**Calculated density of states near the Fermi level, work function and surface energy for films with (110) faces that contain molybdenum**

All 7 films with (110) faces that contain molybdenum in the table were calculated in Quantum ESPRESSO with PBEsol, and the density of states near the Fermi level, work function and surface energy given are the resulting values.

<table>
<tr><th>crystal</th><th>crystal structure</th><th>film</th><th>DOS within 0.2 eV of the Fermi level (states/eV per atom)</th><th>work function (eV)</th><th>surface energy (J/m²)</th></tr>
<tr><td>WMoGe4(110)</td><td>Cmme</td><td>8.1 Å</td><td>0.52</td><td>4.705</td><td>1.99</td></tr>
<tr><td>TaNbMo2(110)</td><td>Heusler</td><td>4.5 Å</td><td>1.40</td><td>4.536</td><td>2.95</td></tr>
<tr><td>WMo(110)</td><td>Cmme</td><td>5.1 Å</td><td>1.04</td><td>4.319</td><td>3.45</td></tr>
<tr><td>Nb3Mo4(110)</td><td>C2/m</td><td>13.1 Å</td><td>0.75</td><td>4.357</td><td>3.11</td></tr>
<tr><td>TiMo(110)</td><td>CsCl type</td><td>8.8 Å</td><td>1.18</td><td>4.639</td><td>2.27</td></tr>
<tr><td>Nb2Mo3(110)</td><td>I4/mmm</td><td>9.0 Å</td><td>0.78</td><td>4.515</td><td>2.87</td></tr>
<tr><td>W3Mo2(110)</td><td>C2/m</td><td>12.6 Å</td><td>0.74</td><td>4.324</td><td>3.63</td></tr>
</table>

Crystals with a higher surface energy mostly show a smaller work function, with some exceptions. One exception is TaNbMo2(110) against Nb2Mo3(110): TaNbMo2(110) has the higher surface energy (2.95 J/m² against 2.87 J/m²), yet its work function is larger, at 4.536 eV compared with 4.515 eV. The surface energy is highest for W3Mo2(110) and lowest for WMoGe4(110), at 3.63 J/m² and 1.99 J/m² respectively.